Calculated values of the mean nearest-neighbour distance and surface energy follow for 9 films with (110) faces. The method is PET-OMat-S, and the program is UPET.

| crystal | crystal structure | film | mean nearest-neighbour distance (Å) | surface energy (J/m²) |
|---|---|---|---|---|
| PbBi(110) | P4/mmm | 10.0 Å | 3.4347 | 0.30 |
| Sn(110) | fcc | 8.5 Å | 3.1818 | 0.30 |
| GaSb(110) | zinc blende | 13.2 Å | 2.6803 | 0.44 |
| AlGaIrRu(110) | P4mm | 6.3 Å | 2.5744 | 1.82 |
| FeNi5(110) | Pmmm | 4.0 Å | 2.4180 | 2.01 |
| VMnN(110) | I4_1md | 7.0 Å | 1.8969 | 2.08 |
| MgO(110) | rock salt | 14.9 Å | 2.0827 | 2.15 |
| FeB(110) | I4_1/amd | 5.1 Å | 1.9369 | 2.18 |
| VFe(110) | CsCl type | 8.0 Å | 2.4072 | 2.39 |

The mean nearest-neighbour distance tends to fall as the surface energy rises. Compare VFe(110) with VMnN(110): the surface energy is 2.39 J/m² and 2.08 J/m², so VFe(110) has the higher surface energy. The mean nearest-neighbour distance of VFe(110) (2.4072 Å) is nevertheless larger than that of VMnN(110) (1.8969 Å).